# Volume per atom and density computed for crystals that contain hydrogen

The table lists 16 crystals that contain hydrogen with their volume per atom and density. Every value comes from my PET-OMat-S calculations in UPET.

```json
[
  {"crystal": "Ti4H5", "structure": "P-42m", "volume per atom (Å³)": 9.14, "density (g/cm³)": 3.967},
  {"crystal": "CaHF", "structure": "P4_222", "volume per atom (Å³)": 13.75, "density (g/cm³)": 2.419},
  {"crystal": "NdH3C3O6", "structure": "R3m", "volume per atom (Å³)": 10.51, "density (g/cm³)": 3.393},
  {"crystal": "ScCoH2", "structure": "Pmmm", "volume per atom (Å³)": 9.37, "density (g/cm³)": 4.692},
  {"crystal": "Cu6HS2Cl", "structure": "C2", "volume per atom (Å³)": 14.37, "density (g/cm³)": 5.570},
  {"crystal": "MgH2SeO5", "structure": "C2/c", "volume per atom (Å³)": 11.28, "density (g/cm³)": 3.031},
  {"crystal": "VH", "structure": "rock salt", "volume per atom (Å³)": 7.70, "density (g/cm³)": 5.601},
  {"crystal": "Ba2Na2H3F3", "structure": "P-4m2", "volume per atom (Å³)": 15.73, "density (g/cm³)": 4.019},
  {"crystal": "NaLi3H4", "structure": "Pmmm", "volume per atom (Å³)": 9.61, "density (g/cm³)": 1.033},
  {"crystal": "ScVH2", "structure": "Pmmm", "volume per atom (Å³)": 10.37, "density (g/cm³)": 3.919},
  {"crystal": "ZrNiH2", "structure": "Cmmm", "volume per atom (Å³)": 8.95, "density (g/cm³)": 7.048},
  {"crystal": "AsTe3H", "structure": "R-3", "volume per atom (Å³)": 23.86, "density (g/cm³)": 6.385},
  {"crystal": "CoH3", "structure": "R-3c", "volume per atom (Å³)": 5.63, "density (g/cm³)": 4.568},
  {"crystal": "Sr2AlGaSi2H2", "structure": "Pm", "volume per atom (Å³)": 19.01, "density (g/cm³)": 3.604},
  {"crystal": "Rb2MgZnH6", "structure": "Fm-3m", "volume per atom (Å³)": 13.25, "density (g/cm³)": 3.342},
  {"crystal": "SrMg2FeH8", "structure": "P-3m1", "volume per atom (Å³)": 9.64, "density (g/cm³)": 2.873}
]
```

- I can't find any clear relation between volume per atom and density in this table.
- If you take the mean atomic mass in u and divide by the volume per atom in Å³, then multiply by 1.6605, you get the density in g/cm³.
- AsTe3H comes out on top in volume per atom at 23.86 Å³, while CoH3 sits at the bottom with 5.63 Å³.

One caveat: calculations of this sort cannot confirm that every crystal here can be made, and some are only known on paper.